### Formation energy and density of states near the Fermi level of crystals of space group I4/mmm that contain nitrogen: calculated values

The formation energy and density of states near the Fermi level of 11 crystals of space group I4/mmm that contain nitrogen have been calculated with PBE, using SIESTA. The results are collected in the following table. It should be kept in mind that the mean atomic mass is given by the formula alone.

| crystal | formation energy (eV/atom) | DOS within 0.2 eV of the Fermi level (states/eV per atom) | mean atomic mass (u) |
|---|---|---|---|
| TaNb2N3 | -1.1470 | 0.46 | 68.13 |
| Nb2RuN3 | -0.6340 | 0.51 | 54.82 |
| CsN2 | -0.3760 | 0.78 | 53.64 |
| ZrNb2N3 | -1.4403 | 0.43 | 53.18 |
| HfTi2N3 | -1.9288 | 0.37 | 52.71 |
| Nb2CrN3 | -1.0021 | 0.47 | 46.64 |
| TiNb2N3 | -1.4448 | 0.47 | 45.95 |
| Zr2TiN3 | -1.9108 | 0.38 | 45.39 |
| Ti2Nb3N5 | -1.4886 | 0.45 | 44.45 |
| Zr3Ti2N5 | -1.8970 | 0.41 | 43.94 |
| SrN2 | -0.7291 | 0.54 | 38.54 |

Crystals with a higher formation energy tend to have a higher density of states near the Fermi level as well. An exception is found in TaNb2N3 and TiNb2N3: the formation energy of TaNb2N3 is higher (-1.1470 eV/atom against -1.4448 eV/atom), yet its density of states near the Fermi level is lower (0.46 states/eV per atom against 0.47 states/eV per atom). For CsN2 a formation energy of -0.3760 eV/atom was obtained, the highest in the set, and for HfTi2N3 one of -1.9288 eV/atom, the lowest. A mean formation energy of -1.7340 eV/atom is found for the 5 crystals that contain titanium, compared with -0.8881 eV/atom for the rest.